## How films that contain indium differ in band gap, ionisation energy and electron affinity

Here are 13 films that contain indium, with their band gap, ionisation energy and electron affinity as calculated with HSE06 using VASP 6.6.1. The atoms sit where a prior relaxation with PBE placed them.

<table>
<tr><th>crystal</th><th>crystal structure</th><th>film</th><th>band gap (eV)</th><th>ionisation energy (eV)</th><th>electron affinity (eV)</th></tr>
<tr><td>In2Ge2O7(110)</td><td>C2/m</td><td>5.3 Å</td><td>3.204</td><td>8.657</td><td>5.5</td></tr>
<tr><td>In2SbN(110)</td><td>–</td><td>9 Å, N at the surface</td><td>0.151</td><td>5.138</td><td>5.0</td></tr>
<tr><td>AlGaInAs3(11-20)</td><td>P3m1</td><td>6.3 Å</td><td>1.025</td><td>5.532</td><td>4.5</td></tr>
<tr><td>In2PN(11-20)</td><td>P3m1</td><td>7.8 Å</td><td>1.206</td><td>5.645</td><td>4.4</td></tr>
<tr><td>InCuTe2(11-20)</td><td>P3m1</td><td>8.8 Å</td><td>0.943</td><td>5.098</td><td>4.2</td></tr>
<tr><td>ZnAlInS4(11-20)</td><td>R3m</td><td>4.0 Å</td><td>2.701</td><td>6.580</td><td>3.9</td></tr>
<tr><td>In2SbAs(11-20)</td><td>P3m1</td><td>9.0 Å</td><td>1.411</td><td>5.265</td><td>3.9</td></tr>
<tr><td>AlInO3(100)</td><td>C2/m</td><td>12.8 Å</td><td>3.934</td><td>7.739</td><td>3.8</td></tr>
<tr><td>GaInSb2(11-20)</td><td>R3m</td><td>9.1 Å</td><td>1.196</td><td>4.939</td><td>3.7</td></tr>
<tr><td>AlIn2SbAs2(11-20)</td><td>P3m1</td><td>8.7 Å</td><td>1.589</td><td>5.328</td><td>3.7</td></tr>
<tr><td>InSb(110)</td><td>–</td><td>9 Å, Sb at the surface</td><td>1.310</td><td>4.957</td><td>3.6</td></tr>
<tr><td>AlIn2Sb3(100)</td><td>I-4m2</td><td>9.2 Å</td><td>1.408</td><td>5.032</td><td>3.6</td></tr>
<tr><td>Sc3In2N5(001)</td><td>–</td><td>11 Å, In at the surface</td><td>1.202</td><td>4.402</td><td>3.2</td></tr>
</table>

By and large, the higher the ionisation energy, the larger the electron affinity. AlInO3(100) and In2SbN(110) go against this tendency. AlInO3(100) has the higher ionisation energy (7.739 eV against 5.138 eV), yet its electron affinity is smaller than that of In2SbN(110): 3.8 eV compared with 5.0 eV.

Looking at ionisation energy alone, In2Ge2O7(110) leads with 8.657 eV, and Sc3In2N5(001) trails with 4.402 eV. For ionisation energy, the 6 crystals that contain antimony average 5.110 eV, against 6.236 eV for the others.